The table below lists the transverse speed of sound, estimated Vickers hardness, Poisson's ratio and formation energy of 8 crystals that contain indium. All values were calculated with PBEsol in VASP 6.6.1.

```
crystal      structure  transverse speed of sound (km/s)  estimated Vickers hardness (GPa)  Poisson's ratio  formation energy (eV/atom)
Al3InAs2N2       P-4m2                               3.2                               7.5           0.3044                       −0.54
GaIn2N3          I-4m2                               3.1                               9.8           0.3098                       −0.18
Ga3InAs4         P-43m                               2.6                               5.5           0.2617                       −0.27
AlIn3SbAsP2         Cm                               2.4                               4.4           0.2920                       −0.19
AlIn4As5         I-4m2                               2.3                               4.3           0.2917                       −0.23
GaIn4As5           R3m                               2.2                               4.2           0.2907                       −0.20
Ga5InSb6          P3m1                               2.2                               4.2           0.2651                       −0.10
Al2GaIn3Sb6       P31m                               2.1                               3.6           0.2823                       −0.07
```

Of all the crystals in the table, GaIn2N3 has the highest estimated Vickers hardness, 9.8 GPa, and Al2GaIn3Sb6 has the lowest, 3.6 GPa. As a general tendency, the transverse speed of sound is higher where the estimated Vickers hardness is higher. Here is one case that does not fit: the estimated Vickers hardness is 9.8 GPa for GaIn2N3 and 7.5 GPa for Al3InAs2N2, while the transverse speed of sound is 3.1 km/s for GaIn2N3 and 3.2 km/s for Al3InAs2N2, so GaIn2N3 has the lower transverse speed of sound of the two. The 3 crystals that contain antimony have a mean estimated Vickers hardness of 4.1 GPa. For the others, the mean is 6.3 GPa.

Calculations of this kind say nothing about whether each of these crystals can be made, and some of them exist only on paper.